Density, volume per atom and formation energy of crystals that contain silicon

Table entries give the density, volume per atom and formation energy for 9 crystals that contain silicon. These values come from PBEsol calculations carried out in VASP. The mean atomic mass requires no calculation of the crystal. It is fixed by the composition.

```
crystal,structure,density (g/cm³),mean atomic mass (u),volume per atom (Å³),formation energy (eV/atom)
Li2CdSiO4,Pmn2_1,4.117,27.30,11.0,-2.26
Si11Sn,P3m1,2.812,35.64,21.0,0.07
Si3Ge,Pmc2_1,3.160,39.22,20.6,0.02
CaZrMn4Si4,C2/m,5.248,46.34,14.7,-0.54
Ti6TaNbSi8,Pmm2,5.631,49.11,14.5,-0.56
WMo2Si6,Immm,7.539,60.47,13.3,-0.55
TaVSiGe,Pmm2,9.290,83.15,14.9,-0.27
Pd3PtSi2Ge2,Pm,9.718,89.47,15.3,-0.58
In2Ag2Au3Si3,Pm,9.999,112.05,18.6,0.08
```

The formation energy ranges from -2.26 eV/atom for Li2CdSiO4 to 0.08 eV/atom for In2Ag2Au3Si3. A higher formation energy usually goes together with a larger volume per atom in this table. CaZrMn4Si4 and Pd3PtSi2Ge2 run against this tendency. CaZrMn4Si4 has the higher formation energy (-0.54 eV/atom against -0.58 eV/atom), yet its volume per atom is smaller (14.7 Å³ against 15.3 Å³).